Calculated density and band gap of 11 crystals with the zinc-blende structure are given below. Method: PBE+D4. Program: VASP.

<table>
<tr><th>crystal</th><th>density (g/cm³)</th><th>band gap (eV)</th></tr>
<tr><td>GdO</td><td>7.5</td><td>0.00</td></tr>
<tr><td>CuI</td><td>5.9</td><td>1.27</td></tr>
<tr><td>InSb</td><td>5.6</td><td>0.00</td></tr>
<tr><td>InAs</td><td>5.5</td><td>0.00</td></tr>
<tr><td>GaAs</td><td>5.3</td><td>0.47</td></tr>
<tr><td>ZnSe</td><td>5.3</td><td>1.29</td></tr>
<tr><td>BeSe</td><td>4.3</td><td>2.59</td></tr>
<tr><td>GaP</td><td>4.2</td><td>1.59</td></tr>
<tr><td>MgO</td><td>2.8</td><td>3.58</td></tr>
<tr><td>BeS</td><td>2.4</td><td>3.08</td></tr>
<tr><td>KCl</td><td>1.4</td><td>4.77</td></tr>
</table>

GdO has the highest density in the table (7.5 g/cm³), KCl the lowest (1.4 g/cm³). Crystals with a larger band gap mostly have a lower density. The tendency does not hold for CuI and InAs. Although the band gap of CuI (1.27 eV) is larger than that of InAs (0.00 eV), its density (5.9 g/cm³) is higher than that of InAs (5.5 g/cm³).

PBE+D4 usually gives band gaps below measured values.